Calculated electron affinity and minimum direct gap of films with (001) faces that contain oxygen

Listed here are the electron affinity and minimum direct gap of 8 films with (001) faces that contain oxygen. Each value was computed with HSE03 in VASP. Before these calculations, all crystal structures had been relaxed with PBEsol.

```
crystal        crystal structure                     film  electron affinity (eV)  minimum direct gap (eV)
HfO2(001)                 rutile                    6.4 Å                     2.0                    5.435
MgO(001)               rock salt                   10.5 Å                     1.5                    4.733
ZrHfO4(001)               P2_1/c                    8.0 Å                     2.6                    4.597
SrO(001)                       –  13 Å, Sr at the surface                     1.1                    3.268
TiO2(001)               I4_1/amd                   21.5 Å                     4.4                    2.932
Sr3Cd2O5(001)                  –  13 Å, Cd at the surface                     4.8                    2.004
SnO2(001)                   Pa-3                   10.2 Å                     6.5                    1.727
SnSiO4(001)              P-42_1m                   11.9 Å                     4.8                    1.409
```

Where the minimum direct gap is larger, the electron affinity is mostly smaller. One exception is HfO2(001) against SrO(001). HfO2(001) has the larger minimum direct gap (5.435 eV against 3.268 eV), but its electron affinity is larger: 2.0 eV against 1.1 eV. HfO2(001) has the largest minimum direct gap in the table, 5.435 eV. SnSiO4(001) has the smallest minimum direct gap, 1.409 eV.